We have now calculated the density of states near the Fermi level, change in volume per atom and distance to the site's neighbours for 13 point defects in crystals that contain tantalum, using PBEsol in VASP, and the results are collected in the table.

| crystal | crystal structure | defect | DOS within 0.4 eV of the Fermi level (states/eV per atom) | change in volume (%) | mean distance to neighbours (Å) |
|---|---|---|---|---|---|
| TaWO4 | Cmmm | 25% Cl | 0.39 | 15.23 | 2.4758 |
| TaNbN2 | P-3m1 | 25% S | 0.42 | 9.55 | 2.4881 |
| TaW3C4 | Pmm2 | Se-doped, cell of 32 atoms | 0.25 | 3.32 | 2.3748 |
| TaNbN | P3m1 | Bi-doped, cell of 27 atoms | 0.48 | 2.15 | 2.5551 |
| TiTaAl2 | Cmmm | Zr-doped, cell of 36 atoms | 0.64 | 0.91 | 2.8759 |
| TiTa3C4 | P4/mmm | Mg-doped, cell of 32 atoms | 0.27 | 0.52 | 2.2445 |
| TaMoN2 | P3m1 | O-doped, cell of 32 atoms | 0.33 | 0.45 | 2.2444 |
| TaW2Mo2C5 | P3m1 | Nb-doped, cell of 40 atoms | 0.33 | 0.43 | 2.2250 |
| ZrTa5C6 | P-3m1 | 4.17% B | 0.31 | 0.34 | 2.2471 |
| ZrHfTaN3 | P3m1 | 3.7% O | 0.34 | 0.04 | 2.3273 |
| Ta2NbN3 | P3 | W-doped, cell of 36 atoms | 0.16 | −0.23 | 2.0073 |
| TaNbSi3C5 | P3m1 | 6.67% N | 0.26 | −0.67 | 1.9413 |
| TaNbC | P3m1 | 11.1% V | 0.39 | −1.20 | 2.0917 |

As a rough rule here, the higher the density of states near the Fermi level, the larger the distance to the site's neighbours. The trend does not hold for TaNbC with 11.1% V compared with Se-doped TaW3C4. With 0.39 states/eV per atom against 0.25 states/eV per atom, TaNbC with 11.1% V has the higher density of states near the Fermi level, but its distance to the site's neighbours of 2.0917 Å is smaller than that of Se-doped TaW3C4, which is 2.3748 Å.